The table below lists the maximum atomic spin moment and maximum gap near the Fermi level of 8 point defects in crystals that contain oxygen, which I calculated with PBE in GPAW 26.7.0.

```
crystal    crystal structure                                                                 defect  max. spin moment of an atom (μB)  max. gap near the Fermi level (eV)
HfSnO4                  Cmmm  Sn vacancy, +1.6% biaxial strain in the (100) plane, cell of 23 atoms                             0.455                               2.391
ZnGeO3                   R-3                                                                 25% Cr                             1.956                               1.143
MgNiO2                  R-3m                                           Ni vacancy, cell of 27 atoms                             1.339                               0.889
Ba3SrO4                Pm-3m                                           Sr vacancy, cell of 31 atoms                             0.087                               2.692
SiGeN2O                 P2_1                                             In-doped, cell of 30 atoms                             0.092                               3.217
ZrHfSi2O8              I-4m2                                                                16.7% B                             0.128                               4.263
LuYTa2O8                  P2                             Ta vacancy (site 2 of 2), cell of 23 atoms                             0.155                               2.540
In2O3                   Ia-3                             In vacancy (site 2 of 2), cell of 39 atoms                             0.190                               1.036
```

There was a general tendency for a larger maximum atomic spin moment to go with a smaller maximum gap near the Fermi level. This did not hold for ZrHfSi2O8 with 16.7% B compared with the Sr vacancy in Ba3SrO4. With a larger maximum atomic spin moment of 0.128 μB against 0.087 μB, ZrHfSi2O8 with 16.7% B still had a larger maximum gap near the Fermi level, 4.263 eV against 2.692 eV. Of all the crystals in the table, ZrHfSi2O8 with 16.7% B came out with the largest maximum gap near the Fermi level, 4.263 eV, while the Ni vacancy in MgNiO2 came out with the smallest maximum gap near the Fermi level, 0.889 eV.